For 15 crystals of space group P4mm, density of states near the Fermi level, formation energy and mean nearest-neighbour distance were calculated with r2SCAN in VASP and are tabulated below.

```json
[
  {"crystal": "NbSnPb2O6", "DOS within 0.2 eV of the Fermi level (states/eV per atom)": 0.142, "formation energy (eV/atom)": -1.902, "mean nearest-neighbour distance (Å)": 2.0882},
  {"crystal": "TiMoCN", "DOS within 0.2 eV of the Fermi level (states/eV per atom)": 0.544, "formation energy (eV/atom)": -0.821, "mean nearest-neighbour distance (Å)": 2.1232},
  {"crystal": "InAg2SbO5", "DOS within 0.2 eV of the Fermi level (states/eV per atom)": 0.481, "formation energy (eV/atom)": -0.852, "mean nearest-neighbour distance (Å)": 2.1290},
  {"crystal": "HfTaNb2N4", "DOS within 0.2 eV of the Fermi level (states/eV per atom)": 0.390, "formation energy (eV/atom)": -1.349, "mean nearest-neighbour distance (Å)": 2.2071},
  {"crystal": "YMg2AsC", "DOS within 0.2 eV of the Fermi level (states/eV per atom)": 0.060, "formation energy (eV/atom)": -0.645, "mean nearest-neighbour distance (Å)": 2.3262},
  {"crystal": "Co2AgPd2Si5", "DOS within 0.2 eV of the Fermi level (states/eV per atom)": 0.474, "formation energy (eV/atom)": -0.065, "mean nearest-neighbour distance (Å)": 2.4958},
  {"crystal": "FeNi4Pd2Pt", "DOS within 0.2 eV of the Fermi level (states/eV per atom)": 0.960, "formation energy (eV/atom)": -0.072, "mean nearest-neighbour distance (Å)": 2.5210},
  {"crystal": "Al3NiPtRh", "DOS within 0.2 eV of the Fermi level (states/eV per atom)": 0.345, "formation energy (eV/atom)": -0.944, "mean nearest-neighbour distance (Å)": 2.5440},
  {"crystal": "AlGaCu2Rh2Ru2", "DOS within 0.2 eV of the Fermi level (states/eV per atom)": 1.202, "formation energy (eV/atom)": -0.217, "mean nearest-neighbour distance (Å)": 2.5508},
  {"crystal": "TiCo3Ru3Mo", "DOS within 0.2 eV of the Fermi level (states/eV per atom)": 1.087, "formation energy (eV/atom)": -0.027, "mean nearest-neighbour distance (Å)": 2.5550},
  {"crystal": "TiNb2Cu6Pt", "DOS within 0.2 eV of the Fermi level (states/eV per atom)": 0.788, "formation energy (eV/atom)": -0.082, "mean nearest-neighbour distance (Å)": 2.5732},
  {"crystal": "VIrRuGe", "DOS within 0.2 eV of the Fermi level (states/eV per atom)": 0.769, "formation energy (eV/atom)": -0.254, "mean nearest-neighbour distance (Å)": 2.5914},
  {"crystal": "Ti2Cu5AgW2", "DOS within 0.2 eV of the Fermi level (states/eV per atom)": 0.426, "formation energy (eV/atom)": 0.135, "mean nearest-neighbour distance (Å)": 2.5935},
  {"crystal": "Cu2Ag2TeSe", "DOS within 0.2 eV of the Fermi level (states/eV per atom)": 0.067, "formation energy (eV/atom)": -0.058, "mean nearest-neighbour distance (Å)": 2.6835},
  {"crystal": "TiIr3Ru3Mo", "DOS within 0.2 eV of the Fermi level (states/eV per atom)": 0.787, "formation energy (eV/atom)": -0.355, "mean nearest-neighbour distance (Å)": 2.6915}
]
```

The formation energy is highest for Ti2Cu5AgW2, at 0.135 eV/atom, and lowest for NbSnPb2O6, at -1.902 eV/atom. Crystals with a higher formation energy mostly have a larger mean nearest-neighbour distance as well. Co2AgPd2Si5 and TiIr3Ru3Mo run against this trend. The formation energy of Co2AgPd2Si5 is higher (-0.065 eV/atom against -0.355 eV/atom), but its mean nearest-neighbour distance is smaller (2.4958 Å against 2.6915 Å). Likewise, the higher formation energy of YMg2AsC relative to Al3NiPtRh (-0.645 eV/atom vs. -0.944 eV/atom) coincides with a smaller mean nearest-neighbour distance (2.3262 Å vs. 2.5440 Å). The 3 crystals that contain niobium have a mean formation energy of -1.111 eV/atom, against -0.348 eV/atom for the rest.